Using the unnamed code with PBEsol, we computed formation energy, effective hole mass and mean nearest-neighbour distance for 15 crystals that contain arsenic. The values follow.

```
crystal              formation energy (eV/atom)  hole mass (mₑ)  mean nearest-neighbour distance (Å)
Al2InAs2P (I-4m2)                         -0.38            0.20                                2.455
Al4HgAs4Se (R3m)                          -0.40            0.24                                2.456
Al4AsP3 (P-43m)                           -0.54            0.31                                2.384
KTl2AsO4 (I-42m)                          -1.22            0.40                                2.087
Al4Ga2Sb3As2P (Pm)                        -0.22            0.15                                2.493
Rb3As5O9 (P31m)                           -1.45            1.85                                1.937
Ga10SbAs2P7 (Pm)                          -0.33            0.20                                2.372
AlGa2As3 (Pm)                             -0.36            0.12                                2.452
Al5SbAs4 (Imm2)                           -0.36            0.34                                2.476
Al4SbAsP2 (Cm)                            -0.39            0.26                                2.414
Al3InSbAs3 (Cm)                           -0.28            0.16                                2.500
Ga7As3P4 (R3)                             -0.37            0.16                                2.375
Y2BeAs2Te (P-6m2)                         -0.80            0.28                                2.492
AlGaInAsP2 (Cm)                           -0.34            0.19                                2.409
Al5GaIn2As8 (I-4m2)                       -0.35            0.17                                2.483
```

Broadly, a crystal with a larger effective hole mass has a lower formation energy. Compared with Ga7As3P4, Ga10SbAs2P7 has a larger effective hole mass (0.20 mₑ, 0.16 mₑ) and still a higher formation energy (-0.33 eV/atom, -0.37 eV/atom). With 1.85 mₑ, Rb3As5O9 tops the table in effective hole mass. At the bottom is AlGa2As3, with 0.12 mₑ.